## Table of density of states near the Fermi level and work function for films that contain ruthenium

Below are 13 films that contain ruthenium with their density of states near the Fermi level and work function. I computed every value in the unnamed plane-wave code at the r2SCAN level. The geometries were relaxed with PBEsol in a separate step before I ran these calculations.

| crystal | crystal structure | film | DOS within 0.2 eV of the Fermi level (states/eV per atom) | work function (eV) |
|---|---|---|---|---|
| IrRu(0001) | P-3m1 | 8.6 Å | 0.846 | 5.45 |
| YRu2Si2(100) | I4/mmm | 4.1 Å | 0.845 | 4.38 |
| RuWO4(010) | Cmmm | 3.4 Å | 0.848 | 5.86 |
| Al2NiRu(110) | P4/mmm | 4.2 Å | 0.740 | 4.82 |
| Al5Cu3Ru2(110) | C2/m | 4.0 Å | 0.524 | 4.55 |
| Rh4Ru(311) | – | 11 Å, Ru at the surface | 1.466 | 4.69 |
| Ti4Al6Ni5Ru5(110) | – | 10 Å, Ti at the surface | 0.564 | 4.81 |
| Ta2CoRu(110) | P4/mmm | 4.3 Å | 0.741 | 4.36 |
| Fe3Ni5Ru2(101) | – | 10 Å, Ru at the surface | 0.634 | 5.23 |
| CoRuSi4(110) | C2/m | 10.7 Å | 0.365 | 4.80 |
| NiPd2RuGe2(001) | P-4m2 | 6.4 Å | 1.035 | 4.71 |
| Co3Ru2Si5(110) | P4/mmm | 4.1 Å | 0.610 | 5.05 |
| Ni5Pd3Ru2(110) | – | 9 Å, Ru at the surface | 0.978 | 4.90 |

Of all the crystals here, Rh4Ru(311) has the highest density of states near the Fermi level (1.466 states/eV per atom) and CoRuSi4(110) the lowest density of states near the Fermi level (0.365 states/eV per atom). Knowing the density of states near the Fermi level of a crystal in this table tells little about its work function. For YRu2Si2(100) I get a density of states near the Fermi level of 0.845 states/eV per atom and for RuWO4(010) one of 0.848 states/eV per atom, nearly the same. The work function, however, is 4.38 eV for YRu2Si2(100) and 5.86 eV for RuWO4(010). I split the table into the 3 crystals that contain cobalt and the others. The mean density of states near the Fermi level is 0.572 states/eV per atom for the first group and 0.848 states/eV per atom for the second.